In a series of VASP 6.6.1 calculations with PBEsol, the transverse speed of sound, volume per atom, Poisson's ratio and shear modulus were determined for 7 crystals of space group P-42m that contain sulfur, and the table summarizes the outcome.

```json
[
  {"crystal": "Cd4TeSe2S", "transverse speed of sound (km/s)": 1.7, "volume per atom (Å³)": 28.74, "Poisson's ratio": 0.3649, "shear modulus (GPa)": 15.25},
  {"crystal": "Cd4Te2SeS", "transverse speed of sound (km/s)": 1.6, "volume per atom (Å³)": 30.18, "Poisson's ratio": 0.3615, "shear modulus (GPa)": 14.70},
  {"crystal": "Zn4TeSeS2", "transverse speed of sound (km/s)": 2.4, "volume per atom (Å³)": 22.07, "Poisson's ratio": 0.3079, "shear modulus (GPa)": 29.13},
  {"crystal": "Zn4TeSe2S", "transverse speed of sound (km/s)": 2.3, "volume per atom (Å³)": 22.89, "Poisson's ratio": 0.3058, "shear modulus (GPa)": 28.42},
  {"crystal": "LiNbAg2S4", "transverse speed of sound (km/s)": 1.8, "volume per atom (Å³)": 26.22, "Poisson's ratio": 0.2823, "shear modulus (GPa)": 10.77},
  {"crystal": "ZnIn2S4", "transverse speed of sound (km/s)": 2.3, "volume per atom (Å³)": 23.38, "Poisson's ratio": 0.2745, "shear modulus (GPa)": 22.65},
  {"crystal": "Li2NbAgS4", "transverse speed of sound (km/s)": 1.8, "volume per atom (Å³)": 26.60, "Poisson's ratio": 0.2716, "shear modulus (GPa)": 8.39}
]
```

A general tendency emerges from the data, in that a lower transverse speed of sound is usually found in crystals with a larger volume per atom. Averaged over the 3 crystals that contain zinc, the volume per atom comes to 22.78 Å³, compared with 27.93 Å³ for the others. Within the table, Cd4Te2SeS has the largest volume per atom, at 30.18 Å³, while Zn4TeSeS2 has the smallest, at 22.07 Å³.